Data set: films that contain magnesium and their ionisation energy, minimum direct gap and mean nearest-neighbour distance

Below are 10 films that contain magnesium. Their ionisation energy, minimum direct gap and mean nearest-neighbour distance were computed at the PBEsol level with VASP.

| crystal | crystal structure | film | ionisation energy (eV) | minimum direct gap (eV) | mean nearest-neighbour distance (Å) |
|---|---|---|---|---|---|
| MgSiO3(11-20) | R3c | 9.7 Å | 6.7 | 3.6 | 1.75 |
| MgSe(10-10) | wurtzite | 11.0 Å | 6.3 | 2.6 | 2.52 |
| MgZnSeS(11-20) | P3m1 | 6.0 Å | 6.1 | 2.7 | 2.35 |
| MgZn3O4(11-20) | P3m1 | 6.5 Å | 5.9 | 1.8 | 1.91 |
| Mg2Zn5Cd3O10(11-20) | – | 8 Å, Mg at the surface | 5.6 | 1.1 | 1.96 |
| MgZnCdO3(11-20) | P3m1 | 4.6 Å | 5.5 | 1.2 | 1.93 |
| MgTe(110) | rock salt | 12.5 Å | 4.8 | 0.6 | 2.83 |
| Mg2AsCl(11-20) | R3m | 6.5 Å | 4.6 | 0.6 | 2.53 |
| CaMg2Sb2(0001) | P-3m1 | 22.4 Å | 3.9 | 1.6 | 2.89 |
| KMgBi(100) | P4/nmm | 7.3 Å | 3.6 | 0.4 | 3.11 |

Of all the crystals, MgSiO3(11-20) has the highest ionisation energy, with 6.7 eV. At the other end stands KMgBi(100), with 3.6 eV. The ionisation energy and the minimum direct gap go roughly hand in hand here. A higher ionisation energy generally comes with a larger minimum direct gap. An example against the trend is Mg2Zn5Cd3O10(11-20) compared with CaMg2Sb2(0001). With 5.6 eV against 3.9 eV, Mg2Zn5Cd3O10(11-20) has the higher ionisation energy. Its minimum direct gap, however, is smaller: 1.1 eV against 1.6 eV. Split the table into two groups. The 4 crystals that contain oxygen have a mean ionisation energy of 5.9 eV. The others have a mean of 4.9 eV.